The table lists the densities of states near the Fermi level of 14 crystals of space group P3m1 that contain sulfur, calculated with r2SCAN+rVV10 in VASP 6.6.1. All calculations used structures previously relaxed with PBE+D3(BJ). The mean atomic mass is not a calculated result. It follows directly from the chemical formula.

```
crystal,mean atomic mass (u),DOS within 0.2 eV of the Fermi level (states/eV per atom)
TaWTeS3,98.09,0.462
TaWSe2S2,97.81,0.408
NbWSe3S,90.95,0.429
TaWSeS3,89.99,0.389
VPbSe3S,87.85,0.526
TaSnSe2S2,86.95,0.445
TaMoSe2S2,83.16,0.412
NbWSe2S2,83.13,0.444
VReSe2S2,76.54,0.850
VWSe2S2,76.14,0.131
NbReSeS3,75.71,0.698
TaMoSeS3,75.34,0.392
NbMoSeS3,60.67,0.436
Ti2SeS3,45.15,0.166
```

The density of states near the Fermi level ranges from 0.131 states/eV per atom for VWSe2S2 to 0.850 states/eV per atom for VReSe2S2. In this set of crystals, mean atomic mass and density of states near the Fermi level appear to be unrelated. The members of the series VWSe2S2 0.131 states/eV per atom, NbWSe2S2 0.444 states/eV per atom, TaWSe2S2 0.408 states/eV per atom differ in a single element, taken from successive periods of one group. Their densities of states near the Fermi level go up at some steps and down at others.

A calculated result does not establish that a crystal can be made, and some of the crystals considered here exist only on paper.